### Point defects in crystals that contain fluorine: maximum atomic spin moment and gap between filled and empty levels

The values below are calculated, not measured. They give the maximum atomic spin moment and gap between filled and empty levels of 6 point defects in crystals that contain fluorine, from LDA runs in GPAW 26.7.0. The structures used here come from an earlier relaxation with PBEsol.

| crystal | crystal structure | defect | max. spin moment of an atom (μB) | gap between filled and empty levels (eV) |
|---|---|---|---|---|
| CaHF | half-Heusler | La-doped, cell of 24 atoms | 0.12 | 0.000 |
| NaF | rock salt | H interstitial, cell of 33 atoms | 0.23 | 1.753 |
| MgF2 | P4_2/mnm | Se-doped, −1% biaxial strain in the (001) plane, cell of 24 atoms | 0.36 | 0.210 |
| KLuF4 | R-3m | K-on-Lu antisite, cell of 24 atoms | 0.22 | 0.000 |
| InF3 | R-3c | Mg-doped, −1.5% biaxial strain in the (0001) plane, cell of 32 atoms | 0.11 | 0.000 |
| LiF | I4/mmm | 6.25% O, −1.6% biaxial strain in the (001) plane | 0.48 | 0.167 |

The table shows a trend. When the gap between filled and empty levels is larger, the maximum atomic spin moment is mostly larger too. Compare the H interstitial in NaF and LiF with 6.25% O: gap between filled and empty levels 1.753 eV and 0.167 eV, maximum atomic spin moment 0.23 μB and 0.48 μB. Here the crystal with the larger gap between filled and empty levels has the smaller maximum atomic spin moment, against the trend. Of all crystals here, LiF with 6.25% O has the largest maximum atomic spin moment. Its value is 0.48 μB. The smallest maximum atomic spin moment belongs to Mg-doped InF3, with 0.11 μB.